The densities of crystals of space group P6/mmm

I ran RPBE calculations in VASP 6.6.1 for 9 crystals of space group P6/mmm, and the table below gives the densities that came out of them. I included the mean atomic mass, though it comes from the formula alone and not from the calculations.

```
crystal  mean atomic mass (u)  density (g/cm³)
B                        10.8              2.6
Ti                       47.9              4.5
TiB2                     23.2              4.4
HfB2                     66.7             11.0
Au                      197.0             17.3
ZrB2                     37.6              6.0
Lu                      175.0              9.5
Na                       23.0              1.0
C                        12.0              2.1
```

The density and the mean atomic mass broadly go together here, so that a higher density usually comes with a higher mean atomic mass. An example that does not follow the pattern is B, whose density of 2.6 g/cm³ exceeds the 1.0 g/cm³ of Na, while the mean atomic mass of B (10.8 u) is lower than that of Na (23.0 u). Density is the mean atomic mass divided by the volume per atom, so the heavier atoms of Na are outweighed by the room they take up, 39.74 Å³ per atom against 6.79 Å³ for B. That is why Na ends up the less dense of the two. With each step down the group for the one element that changes, the density increases, as the series TiB2 4.4 g/cm³, ZrB2 6.0 g/cm³, HfB2 11.0 g/cm³ shows.